### On the density of states near the Fermi level and defect formation energy of point defects in crystals that contain nitrogen

For 8 point defects in crystals that contain nitrogen, the density of states near the Fermi level and defect formation energy were calculated with r2SCAN using GPAW, and the results are given in the following table.

```
crystal   crystal structure                                            defect  DOS within 0.4 eV of the Fermi level (states/eV per atom)  defect formation energy (eV)
Ba3N               P6_3/mcm                  B interstitial, cell of 25 atoms                                                      0.826                           0.3
Hf8N5                 P-4m2        Hf vacancy (site 4 of 4), cell of 25 atoms                                                      0.449                           1.0
TaN               NiAs type                       N vacancy, cell of 35 atoms                                                      0.333                           3.9
TaMoN2             P6_3/mmc                      Ta vacancy, cell of 31 atoms                                                      0.317                           3.5
ZrTiN2                 Amm2        Ti vacancy (site 1 of 3), cell of 23 atoms                                                      0.315                           2.4
ZrHf2CN2              P-3m1                       C vacancy, cell of 23 atoms                                                      0.279                           2.3
Zr2TiN3              I4/mmm                      Ti vacancy, cell of 29 atoms                                                      0.267                           1.8
Al4PN3                 P3m1  P-on-Al antisite (site 4 of 4), cell of 32 atoms                                                      0.011                           0.7
```

No crystal in the table exceeded the N vacancy in TaN in defect formation energy (3.9 eV), and none fell below the B interstitial in Ba3N (0.3 eV). The defect formation energy and the density of states near the Fermi level did not appear to be related in any clear way for these crystals.